## Crystals of space group P3m1 that contain sulfur: mean nearest-neighbour distance and density

Calculations with PBE+D3(BJ) in VASP 6.6.1 supplied the mean nearest-neighbour distance and density for the 8 crystals of space group P3m1 that contain sulfur listed here. Unlike the other columns, the mean atomic mass was not calculated but derived from each formula.

```
crystal         mean nearest-neighbour distance (Å)  mean atomic mass (u)  density (g/cm³)
Al6In2Te2Se3S3                                 2.52                 61.24             3.93
VMo3Se4S4                                      2.43                 65.24             5.91
TaWSn2S8                                       2.52                 71.56             5.96
TiMoTe2S2                                      2.52                 77.19             6.04
TiW2MoS8                                       2.41                 64.00             6.06
Sn2Te2SeS                                      2.80                100.61             6.19
Mo4Te3Se2S3                                    2.54                 85.06             6.97
NbW3Te4S4                                      2.53                106.92             8.55
```

The spread in mean nearest-neighbour distance is bounded by TiW2MoS8, at 2.41 Å, and Sn2Te2SeS, at 2.80 Å. As a rule, though not without exceptions, the mean atomic mass rises with the mean nearest-neighbour distance. The trend fails for Al6In2Te2Se3S3 against VMo3Se4S4: Al6In2Te2Se3S3 leads in mean nearest-neighbour distance (2.52 Å against 2.43 Å), but its mean atomic mass is lower (61.24 u against 65.24 u).